Listed here are the maximum atomic spin moment and gap between filled and empty levels of 9 point defects in crystals that contain chlorine. Each value was computed with PBE0@PBE in GPAW. Before these calculations, all crystal structures had been relaxed with r2SCAN.

```
crystal   crystal structure                             defect  max. spin moment of an atom (μB)  gap between filled and empty levels (eV)
BaClF                P4/nmm       Cl vacancy, cell of 23 atoms                              0.02                                       1.8
CsClO3               P2_1/m                           12.5% Se                              0.15                                       3.0
CaCl2                  Pnnm  Cl interstitial, cell of 25 atoms                              0.25                                       2.5
KNa4Cl5                R-3m         Cd-doped, cell of 30 atoms                              0.25                                       1.5
KClO3                   R3m       Cl vacancy, cell of 44 atoms                              0.27                                       4.1
Cs2TeCl6              Fm-3m       Cl vacancy, cell of 35 atoms                              0.29                                       2.3
K2PtCl4              P4/mmm         Sb-doped, cell of 28 atoms                              0.30                                       2.4
PbClF                P4/nmm         Se-doped, cell of 24 atoms                              0.34                                       1.9
K2PdCl4              P4/mmm       Cl vacancy, cell of 27 atoms                              0.59                                       2.6
```

Knowing the gap between filled and empty levels of a crystal here says little about its maximum atomic spin moment. The gap between filled and empty levels is largest for the Cl vacancy in KClO3 (4.1 eV) and smallest for Cd-doped KNa4Cl5 (1.5 eV).